### Mean nearest-neighbour distance and density of crystals that contain arsenic

The mean nearest-neighbour distance and density listed here for 16 crystals that contain arsenic are calculated values. We obtained them with SevenNet-0 in SevenNet 0.13.0. Unlike the other columns, the mean atomic mass does not come from the calculations but from the formula of each crystal.

```json
[
  {"crystal": "In3SbAs2 (Cm)", "mean atomic mass (u)": 102.7, "mean nearest-neighbour distance (Å)": 2.714, "density (g/cm³)": 5.357},
  {"crystal": "GaInSbAs (Pmm2)", "mean atomic mass (u)": 95.3, "mean nearest-neighbour distance (Å)": 2.622, "density (g/cm³)": 5.312},
  {"crystal": "Al2In2BiAs3 (R3m)", "mean atomic mass (u)": 89.7, "mean nearest-neighbour distance (Å)": 2.587, "density (g/cm³)": 5.252},
  {"crystal": "BaCdAsF (P4/nmm)", "mean atomic mass (u)": 85.9, "mean nearest-neighbour distance (Å)": 2.750, "density (g/cm³)": 5.885},
  {"crystal": "In5As2P3 (R3m)", "mean atomic mass (u)": 81.7, "mean nearest-neighbour distance (Å)": 2.596, "density (g/cm³)": 4.915},
  {"crystal": "In6AsP5 (R3)", "mean atomic mass (u)": 76.6, "mean nearest-neighbour distance (Å)": 2.580, "density (g/cm³)": 4.755},
  {"crystal": "SrZn2As2 (P-3m1)", "mean atomic mass (u)": 73.6, "mean nearest-neighbour distance (Å)": 2.697, "density (g/cm³)": 5.280},
  {"crystal": "CdSiAs2 (I-42d)", "mean atomic mass (u)": 72.6, "mean nearest-neighbour distance (Å)": 2.473, "density (g/cm³)": 4.816},
  {"crystal": "Ca3In2As4 (Pnnm)", "mean atomic mass (u)": 72.2, "mean nearest-neighbour distance (Å)": 2.794, "density (g/cm³)": 4.534},
  {"crystal": "Ga3AlAs4 (P3m1)", "mean atomic mass (u)": 67.0, "mean nearest-neighbour distance (Å)": 2.486, "density (g/cm³)": 4.683},
  {"crystal": "Al3Ga5Sb4AsN3 (P3m1)", "mean atomic mass (u)": 64.6, "mean nearest-neighbour distance (Å)": 2.252, "density (g/cm³)": 5.062},
  {"crystal": "Al5InAs6 (Pmm2)", "mean atomic mass (u)": 58.3, "mean nearest-neighbour distance (Å)": 2.492, "density (g/cm³)": 3.964},
  {"crystal": "Al2Ga2AsP3 (Cm)", "mean atomic mass (u)": 45.2, "mean nearest-neighbour distance (Å)": 2.391, "density (g/cm³)": 3.480},
  {"crystal": "Ca3AsN (Pm-3m)", "mean atomic mass (u)": 41.8, "mean nearest-neighbour distance (Å)": 2.579, "density (g/cm³)": 3.215},
  {"crystal": "As3N5 (Imm2)", "mean atomic mass (u)": 36.9, "mean nearest-neighbour distance (Å)": 1.850, "density (g/cm³)": 5.091},
  {"crystal": "AlBAsN (P3m1)", "mean atomic mass (u)": 31.7, "mean nearest-neighbour distance (Å)": 1.784, "density (g/cm³)": 4.171}
]
```

Across the table, a higher density tends to go with a higher mean atomic mass. Compare As3N5 with Ca3In2As4. Although As3N5 has the higher density (5.091 g/cm³, against 4.534 g/cm³), its mean atomic mass of 36.9 u is lower than the 72.2 u of Ca3In2As4.

With a volume per atom of 26.431 Å³ against 12.020 Å³, Ca3In2As4 is less dense than As3N5 even though its atoms are heavier on average. BaCdAsF has the highest density in the table, at 5.885 g/cm³. The lowest density belongs to Ca3AsN, at 3.215 g/cm³.